With PBEsol in ABINIT, we calculate the band gaps of 12 crystals that contain aluminium and list them below. LDA supplies the relaxed structures on which these calculations rest. The mean atomic mass does not come from the calculations. It follows from the formula.

```
crystal,mean atomic mass (u),band gap (eV)
AlGaIn2As4 (Pmm2),78.3,0.4
TaAlPb2O6 (P4/mmm),71.8,1.4
AlGaIn2As2P2 (Pmm2),67.3,0.8
AlAs (Pa-3),51.0,0.4
Al2Ga3As2P3 (R3m),50.6,1.2
AlGa2InS6 (R3),47.4,1.1
CsYAl8 (C2/m),43.8,0.0
AlGaIn2O6 (P-6m2),42.2,2.0
GaAlP2 (P3m1),39.7,1.4
KYAl8 (C2/m),34.4,0.0
Sc8AlInN10 (P2/m),32.1,0.3
Al2CS (R3m),24.5,0.7
```

If we take the 6 crystals that contain gallium, their band gap averages 1.1 eV. The rest average 0.5 eV. The band gap does not follow the mean atomic mass in any clear way across these crystals.

Calculations of this kind do not tell us whether all of these crystals can be made. Some of them exist only on paper.